This exercise uses 11 crystals that contain germanium. Their elastic constant C33 and minimum optical phonon frequency come from calculations with SevenNet-0 in SevenNet.

\begin{tabular}{lrr}
\hline
crystal & C33 (GPa) & min. optical phonon at Γ (cm⁻¹) \\
\hline
Nb2GeO6 (P-3m1) & 232.3 & -210.95 \\
Co4GePb (P-6m2) & 225.2 & -99.77 \\
MnNi4Ge3 (I4/mmm) & 210.5 & -98.21 \\
CaLi4CdGe2 (R-3m) & 45.5 & -41.57 \\
Cs4TiGeCl12 (R-3m) & 13.3 & 17.90 \\
Pd4Si3Ge (R3) & 167.8 & 56.52 \\
Ti2MoGe2 (P4/mbm) & 161.0 & 65.56 \\
V2GeSn (R3m) & 96.4 & 66.37 \\
ZrTiGe2O6 (R3m) & 108.4 & 73.93 \\
Co3Pd3Si2Ge (P-6) & 254.8 & 92.77 \\
MgGeN2 (I-42d) & 182.3 & 233.26 \\
\hline
\end{tabular}

In this table, knowing the elastic constant C33 does not tell us much about the minimum optical phonon frequency. 3 crystals in the table contain titanium. Their mean elastic constant C33 is 94.2 GPa. The other crystals have a mean elastic constant C33 of 176.8 GPa. Some entries in the table carry a minus sign. These are imaginary frequencies, written as negative numbers. We conclude that the structure is not stable in this form. Keep in mind that calculations of this kind cannot tell us whether every crystal here can be made. Some are known only on paper.